This table lists the volume per atom and band gap of 9 crystals of space group Amm2 that contain iodine, calculated with r2SCAN in the unnamed plane-wave code.

| crystal | volume per atom (Å³) | band gap (eV) |
|---|---|---|
| SnH5CI3N2 | 21.81 | 0.997 |
| Ag5PS4I2 | 24.31 | 1.505 |
| K4Na4I3ClO2 | 29.78 | 1.922 |
| GeP2H5CI3 | 25.81 | 1.134 |
| InTlPb2I6 | 42.04 | 2.306 |
| SnAs2H5CI3 | 27.96 | 1.006 |
| K4Na4ICl3O2 | 27.42 | 1.751 |
| SnP2H5CI3 | 26.15 | 1.317 |
| PbP2H5CI3 | 25.41 | 1.119 |

Of the crystals listed, InTlPb2I6 has the largest band gap (2.306 eV) and SnH5CI3N2 the smallest (0.997 eV). A larger volume per atom goes, for most of the crystals, with a larger band gap. One case that departs from this is SnAs2H5CI3, whose volume per atom of 27.96 Å³ exceeds the 24.31 Å³ of Ag5PS4I2, while its band gap of 1.006 eV is smaller than the 1.505 eV of Ag5PS4I2. For GeP2H5CI3 1.134 eV, SnP2H5CI3 1.317 eV, PbP2H5CI3 1.119 eV, where one element descends its group, the band gap follows no single direction.